## The net spin moment per atom and band gap of crystals that contain chlorine from calculation

We calculated the net spin moment per atom and band gap of 11 crystals that contain chlorine with rVV10 in the unnamed code. The table collects the results.

<table>
<tr><th>crystal</th><th>net moment per atom (μB)</th><th>band gap (eV)</th></tr>
<tr><td>CoCl2 (C2/m)</td><td>0.000</td><td>0.4</td></tr>
<tr><td>FeCl2 (C2/m)</td><td>0.000</td><td>0.0</td></tr>
<tr><td>NiIClO8 (R3)</td><td>0.182</td><td>1.0</td></tr>
<tr><td>Ag2ReCl6 (R-3)</td><td>0.333</td><td>0.7</td></tr>
<tr><td>Li2ReCl6 (R-3)</td><td>0.333</td><td>0.9</td></tr>
<tr><td>Co2CCl2 (P-3m1)</td><td>0.362</td><td>0.0</td></tr>
<tr><td>Cr3InCl4O4 (Pmm2)</td><td>0.750</td><td>0.9</td></tr>
<tr><td>CrCl3 (P3_212)</td><td>0.750</td><td>1.8</td></tr>
<tr><td>CoCl2 (R-3m)</td><td>1.000</td><td>0.5</td></tr>
<tr><td>MnFeCl4 (C2/m)</td><td>1.500</td><td>0.0</td></tr>
<tr><td>MnCl2 (P4/mmm)</td><td>1.572</td><td>0.0</td></tr>
</table>

The data show no clear connection between the band gap and the net spin moment per atom.